### Films with (11-20) faces and their surface energy, ionisation energy and electron affinity

For 11 films with (11-20) faces, this entry gives surface energy, ionisation energy and electron affinity as obtained from r2SCAN calculations in the unnamed plane-wave code.

| crystal | crystal structure | film | surface energy (J/m²) | ionisation energy (eV) | electron affinity (eV) |
|---|---|---|---|---|---|
| K4ZnP2(11-20) | R-3m | 13.9 Å | 0.349 | 2.8 | 2.005 |
| Mg3N2(11-20) | R-3c | 8.1 Å | 1.680 | 3.0 | 2.192 |
| K2ZnCdBi2(11-20) | P-6m2 | 4.8 Å | 0.367 | 3.7 | 2.408 |
| Sr2Au2AsP(11-20) | P-6m2 | 6.6 Å | 0.872 | 3.9 | 3.881 |
| MgZn2N2(11-20) | P-3m1 | 9.9 Å | 1.683 | 4.5 | 3.767 |
| Si3Ge3Sn2C2(11-20) | R3m | 3.7 Å | 0.532 | 4.6 | 4.521 |
| ScInN2(11-20) | P3m1 | 7.1 Å | 1.606 | 4.7 | 3.072 |
| Ga2SbAs(11-20) | P3m1 | 6.3 Å | 0.526 | 5.2 | 4.533 |
| Zn2Cd2SeS3(11-20) | R3m | 6.0 Å | 0.468 | 6.1 | 3.784 |
| Sr2ScBiO6(11-20) | R-3 | 11.6 Å | 1.215 | 6.2 | 4.548 |
| Al2O3(11-20) | R3m | 4.5 Å | 1.667 | 6.7 | 3.031 |

Across these crystals, ionisation energies and surface energies vary without evident connection.